# Table of formation energy and bulk modulus for crystals that contain tellurium

Below are formation energy and bulk modulus of 9 crystals that contain tellurium. All values were calculated with PBEsol using GPAW 26.7.0.

```
crystal            formation energy (eV/atom)  bulk modulus (GPa)
Mg4TeSe3 (P3m1)                        -1.104                  44
Ca3TeC (Pm-3m)                         -0.558                  49
GeSnTeSe (R3m)                         -0.263                  45
AgInTe2 (I-42d)                        -0.225                  45
GaCuHg2Te4 (I-4)                       -0.209                  49
GaAuTe2 (I-42d)                        -0.200                  56
Ge5Te4S (Cm)                           -0.131                  45
GeTe (rock salt)                       -0.098                  57
AuGe2SbTe5 (P3m1)                      -0.069                  61
```

Where the bulk modulus is higher, the formation energy is usually higher too. Compare Ca3TeC with Ge5Te4S: bulk modulus 49 GPa and 45 GPa, formation energy -0.558 eV/atom and -0.131 eV/atom. Here the higher bulk modulus comes with the lower formation energy.

Mean formation energy: -0.140 eV/atom for the 4 entries that contain germanium, -0.459 eV/atom for the rest. The formation energy is highest for AuGe2SbTe5 at -0.069 eV/atom and lowest for Mg4TeSe3 at -1.104 eV/atom.